Table of minimum direct gap and electronic permittivity for crystals of space group C222

The table lists the minimum direct gap and electronic permittivity of 11 crystals of space group C222, calculated with PBE in VASP.

```
crystal    minimum direct gap (eV)  electronic relative permittivity
ZrHf3O8                        4.3                              4.17
Ti2GeO6                        3.7                              3.24
HfSi2O6                        5.2                              2.49
Si2CO6                         6.0                              2.57
Ti2SnO6                        3.4                              3.18
ZrTi2O6                        3.7                              3.32
Ti2CO6                         3.1                              3.76
TiC2O6                         2.8                              3.93
HfTi2O6                        3.8                              3.24
ZrHfTi2O8                      2.2                              5.49
Zr2HfTiO8                      3.0                              4.83
```

Minimum direct gap and electronic permittivity mostly move in opposite directions in this set. ZrHf3O8 and Ti2SnO6 do not follow this: ZrHf3O8 has the larger minimum direct gap (4.3 eV against 3.4 eV), but its electronic permittivity is higher (4.17 against 3.18). The largest minimum direct gap belongs to Si2CO6 and the smallest minimum direct gap to ZrHfTi2O8.